## Calculated density of states near the Fermi level, distance to the site's neighbours, change in volume per atom and substitution energy of copper-doped crystals that contain iridium

Below are density of states near the Fermi level, distance to the site's neighbours, change in volume per atom and substitution energy of 7 copper-doped crystals that contain iridium, all computed with PBEsol using the unnamed plane-wave code.

| crystal | crystal structure | defect | DOS within 0.4 eV of the Fermi level (states/eV per atom) | mean distance to neighbours (Å) | change in volume (%) | substitution energy (eV) |
|---|---|---|---|---|---|---|
| FeIr4 | I4/m | Cu-doped, cell of 30 atoms | 1.0 | 2.69 | 0.15 | 0.6 |
| Mn2CoIrGe2 | P-6m2 | Cu-doped, cell of 36 atoms | 0.7 | 2.59 | -0.84 | 0.3 |
| Ir3Mo | P6_3/mmc | Cu-doped, cell of 24 atoms | 0.6 | 2.71 | -0.50 | 1.1 |
| ThGaIr | P-62m | Cu-doped, cell of 27 atoms | 0.6 | 2.92 | -0.10 | 1.4 |
| Ir3W | P6_3/mmc | Cu-doped, cell of 24 atoms | 0.6 | 2.71 | -0.51 | 1.1 |
| LaGa2PtIr | Cmme | Cu-doped, cell of 30 atoms | 0.5 | 2.45 | -0.73 | 1.5 |
| Co2NiIrSi4 | Pm | Cu-doped, cell of 32 atoms | 0.3 | 2.41 | 1.16 | 1.2 |

Values of density of states near the Fermi level run from 0.3 states/eV per atom (Cu-doped Co2NiIrSi4) up to 1.0 states/eV per atom (Cu-doped FeIr4). Broadly, a crystal with a higher density of states near the Fermi level has a lower substitution energy. One case against the tendency is Cu-doped FeIr4 versus Cu-doped Mn2CoIrGe2: density of states near the Fermi level 1.0 states/eV per atom against 0.7 states/eV per atom, but substitution energy 0.6 eV against 0.3 eV, so the substitution energy of Cu-doped FeIr4 is higher.